# Table of density of states near the Fermi level and distance to the site's neighbours for point defects in crystals that contain iron

For 11 point defects in crystals that contain iron, the table shows the density of states near the Fermi level and distance to the site's neighbours. These were obtained from PBE calculations in VASP.

\begin{tabular}{lrrrr}
\hline
crystal & crystal structure & defect & DOS within 0.4 eV of the Fermi level (states/eV per atom) & mean distance to neighbours (Å) \\
\hline
Zr2FeB2 & P4/mbm & 25\% C & 0.5 & 1.6746 \\
FeCoB & Fmmm & 8.33\% C & 0.9 & 2.1381 \\
Fe2Co3 & I4/mmm & 10\% Zn & 0.8 & 2.4947 \\
Fe5Co & P-3m1 & 20\% Cu, −0.8\% biaxial strain in the (0001) plane & 1.2 & 2.5305 \\
FeNi & P4mm & 6.25\% Al & 0.9 & 2.5462 \\
Fe3CoNi2 & P4/mmm & 8.33\% Ru, +1\% biaxial strain in the (001) plane & 1.0 & 2.5530 \\
FeTe2 & Pnnm & Sb-doped, cell of 24 atoms & 0.4 & 2.5833 \\
Fe2TeSe & P-6m2 & As-doped, cell of 32 atoms & 1.1 & 2.5911 \\
Fe3CoNi3Pt5 & P2/m & 16.7\% Al & 0.8 & 2.6713 \\
SrFeO3 & cubic perovskite & 25\% La & 0.3 & 2.6873 \\
FePt2MoSn2 & R3m & Pb-doped, cell of 24 atoms & 0.9 & 2.9971 \\
\hline
\end{tabular}

The density of states near the Fermi level does not follow the distance to the site's neighbours in any clear way in this table. Fe3CoNi2 with 8.33% Ru and Sb-doped FeTe2 are close in distance to the site's neighbours (2.5530 Å, 2.5833 Å). They differ clearly in density of states near the Fermi level (1.0 states/eV per atom, 0.4 states/eV per atom).